The following table holds calculated density and lattice parameter b for 6 crystals of space group P2/c. We run all calculations with optB88-vdW in SIESTA.

| crystal | density (g/cm³) | b (Å) |
|---|---|---|
| AlAgW2O8 | 7.40 | 5.6935 |
| HfGeO4 | 6.89 | 5.5069 |
| HfTiO4 | 6.23 | 5.5218 |
| AlAgMo2O8 | 5.40 | 5.7011 |
| HfCl4 | 3.99 | 7.3253 |
| ZrCl4 | 2.87 | 7.3407 |

Most crystals that have a larger lattice parameter b show a lower density. The tendency does not hold for AlAgW2O8 and HfGeO4. With 5.6935 Å against 5.5069 Å, AlAgW2O8 has the larger lattice parameter b, yet its density (7.40 g/cm³) is higher than that of HfGeO4 (6.89 g/cm³). The table places AlAgW2O8 at one end of the density range, with 7.40 g/cm³, and ZrCl4 at the other, with 2.87 g/cm³. AlAgW2O8 and AlAgMo2O8 show that a similar lattice parameter b (5.6935 Å and 5.7011 Å) can go with clearly different densities (7.40 g/cm³ and 5.40 g/cm³).